### A comparison of volume per atom and formation energy across crystals that contain zinc

For 12 crystals that contain zinc, the volume per atom and formation energy were calculated with PBE, using VASP, and the results are collected in the following table. Of the quantities listed, only the mean atomic mass is independent of the calculations, since it is fixed by the formula.

| crystal | mean atomic mass (u) | volume per atom (Å³) | formation energy (eV/atom) |
|---|---|---|---|
| Zn2Cu3 (Immm) | 64 | 12.9 | -0.08 |
| Zn8Au5 (I-43m) | 116 | 16.1 | -0.17 |
| Sm8Zn3Ni (P6_3mc) | 121 | 26.7 | -0.22 |
| PrZn6Ni6 (Immm) | 68 | 13.9 | -0.28 |
| SmZn2Ni2 (P4/nmm) | 80 | 16.5 | -0.32 |
| ZnHgS2 (Cm) | 83 | 23.3 | -0.44 |
| ZnAl2Se4 (Aem2) | 62 | 24.9 | -0.82 |
| Ca2Zn2SeS3 (P3m1) | 48 | 26.3 | -1.25 |
| MgZn4Cd3O8 (P3m1) | 47 | 14.0 | -1.38 |
| MgZnCd2O4 (Pmmm) | 47 | 12.1 | -1.39 |
| MgZn4O5 (R-3m) | 37 | 10.1 | -1.58 |
| Zn3P2O8 (C2/c) | 30 | 13.8 | -1.95 |

The table shows a broad tendency for the formation energy to follow the mean atomic mass: where the mean atomic mass is higher, the formation energy is usually higher too. One departure concerns ZnHgS2 and Zn2Cu3. With a mean atomic mass of 83 u, ZnHgS2 exceeds Zn2Cu3 (64 u), while its formation energy, at -0.44 eV/atom, is lower than that of Zn2Cu3, at -0.08 eV/atom.

These calculations leave open whether each crystal can be prepared. Some of the structures considered are known only on paper.